Table of electron affinity, ionisation energy and band gap for films with (010) faces

Using VASP 6.6.1, the electron affinity, ionisation energy and band gap of the 6 films with (010) faces collected in this table were computed with LAK. Before these calculations, the structures had been relaxed with r2SCAN.

| crystal | crystal structure | film | electron affinity (eV) | ionisation energy (eV) | band gap (eV) |
|---|---|---|---|---|---|
| PbF2(010) | Pnma | 9.6 Å | 1.59 | 6.34 | 4.75 |
| HfGeO4(010) | Cmmm | 13.3 Å | 5.54 | 7.73 | 2.19 |
| ZnBeHgTe3(010) | Cm | 8.5 Å | 3.34 | 5.32 | 1.98 |
| Sc4AlN5(010) | Immm | 6.7 Å | 2.81 | 3.90 | 1.09 |
| Al4GaSb5(010) | Imm2 | 10.9 Å | 3.97 | 4.93 | 0.97 |
| Al2Ga3InSb6(010) | Cm | 6.6 Å | 4.53 | 4.87 | 0.34 |

At the upper end of the range of band gap lies PbF2(010) with 4.75 eV, and at the lower end Al2Ga3InSb6(010) with 0.34 eV. In most cases, a higher ionisation energy goes together with a larger band gap. Compared with PbF2(010), HfGeO4(010) has a higher ionisation energy (7.73 eV vs. 6.34 eV) and still a smaller band gap (2.19 eV vs. 4.75 eV), contrary to the trend.